This table holds mean nearest-neighbour distance and density for 8 crystals that contain lanthanum. The calculations used CHGNet 0.3.0 as implemented in the chgnet package.

<table>
<tr><th>crystal</th><th>mean nearest-neighbour distance (Å)</th><th>density (g/cm³)</th></tr>
<tr><td>LaNiCu4 (Cmmm)</td><td>2.57</td><td>8.2</td></tr>
<tr><td>La2ZnNiO6 (R-3)</td><td>2.02</td><td>7.0</td></tr>
<tr><td>La2MnGaO6 (R-3)</td><td>2.09</td><td>6.7</td></tr>
<tr><td>La2AlFeO6 (R-3)</td><td>2.04</td><td>6.4</td></tr>
<tr><td>LaZnPO (P4/nmm)</td><td>2.44</td><td>5.4</td></tr>
<tr><td>LaScAl2O6 (P4/mmm)</td><td>2.00</td><td>5.4</td></tr>
<tr><td>LaMgScO4 (I4mm)</td><td>1.99</td><td>5.1</td></tr>
<tr><td>LaVO4 (I4_1/amd)</td><td>1.87</td><td>4.5</td></tr>
</table>

The largest mean nearest-neighbour distance is found for LaNiCu4 (2.57 Å), the smallest mean nearest-neighbour distance for LaVO4 (1.87 Å). In most cases, the crystal with the larger mean nearest-neighbour distance also has the higher density. LaZnPO is an exception. Its mean nearest-neighbour distance is larger than that of La2ZnNiO6 (2.44 Å against 2.02 Å), but its density is lower (5.4 g/cm³ against 7.0 g/cm³). With 2.02 Å and 2.00 Å, La2ZnNiO6 and LaScAl2O6 are nearly equal in mean nearest-neighbour distance. Their density is not: 7.0 g/cm³ versus 5.4 g/cm³.